**Table of bulk modulus, Young's modulus, longitudinal speed of sound and Poisson's ratio for crystals of space group Pmm2**

Listed here are the bulk modulus, Young's modulus, longitudinal speed of sound and Poisson's ratio of 9 crystals of space group Pmm2, each value calculated with PBE in GPAW.

| crystal | bulk modulus (GPa) | Young's modulus (GPa) | longitudinal speed of sound (km/s) | Poisson's ratio |
|---|---|---|---|---|
| CaCdAsI | 18 | 13 | 2.6 | 0.3779 |
| CaMgAsI | 24 | 13 | 3.2 | 0.4073 |
| CaCdPCl | 40 | 56 | 4.3 | 0.2653 |
| Cd4Te2SeS | 42 | 39 | 3.4 | 0.3424 |
| ZnCdHg2SeS3 | 52 | 49 | 3.6 | 0.3434 |
| AlGaBiP | 53 | 74 | 4.2 | 0.2681 |
| Al2In2SbAsP2 | 58 | 81 | 4.9 | 0.2675 |
| Al4SbAsP2 | 69 | 100 | 6.1 | 0.2581 |
| BaCaZr2O6 | 127 | 160 | 6.4 | 0.2897 |

The longitudinal speed of sound of BaCaZr2O6, 6.4 km/s, is the highest in the table, and that of CaCdAsI, 2.6 km/s, is the lowest. Crystals with a higher Young's modulus mostly have a higher longitudinal speed of sound as well. The tendency does not hold for AlGaBiP and CaCdPCl. The Young's modulus of AlGaBiP is higher (74 GPa against 56 GPa), but its longitudinal speed of sound (4.2 km/s) is lower than that of CaCdPCl (4.3 km/s). The 4 crystals that contain cadmium have a mean longitudinal speed of sound of 3.5 km/s, the others one of 5.0 km/s.

Whether all of these crystals can actually be made is not settled by calculations like these, and some exist only on paper.